Each row is one of 11 crystals that contain oxygen, with its effective electron mass, band gap and mean nearest-neighbour distance as calculated with rev-vdW-DF2 in VASP 6.6.1.

```
crystal	structure	electron mass (mₑ)	band gap (eV)	mean nearest-neighbour distance (Å)
SrSnO2	P4mm	0.4	1.088	2.2886
SnPbCl2O2	Pc	0.9	2.250	2.2168
GeSn3O4	P2_1	0.4	1.458	2.0492
ScSbO3	P4mm	0.3	0.617	2.0413
Mg2GePbO4	Cm	0.5	1.373	2.0185
MgGe3O4	Amm2	0.4	1.244	1.9908
Li7AgO4	Cm	0.6	2.108	1.9704
CdGeO2	Pnma	0.8	1.668	1.9602
PbHClO	Pnma	0.9	3.301	1.7533
AgCNO	P2_1/m	2.1	3.062	1.4239
AsP2H5O10	P-1	1.0	3.878	1.2624
```

- Of all the crystals here, SrSnO2 gives the largest mean nearest-neighbour distance, 2.2886 Å, and AsP2H5O10 the smallest mean nearest-neighbour distance, 1.2624 Å.
- As a rough rule in this table, a larger mean nearest-neighbour distance goes along with a smaller band gap, with some exceptions.
- One exception is SnPbCl2O2 against MgGe3O4: SnPbCl2O2 has the larger mean nearest-neighbour distance (2.2168 Å against 1.9908 Å), yet its band gap is larger, 2.250 eV against 1.244 eV.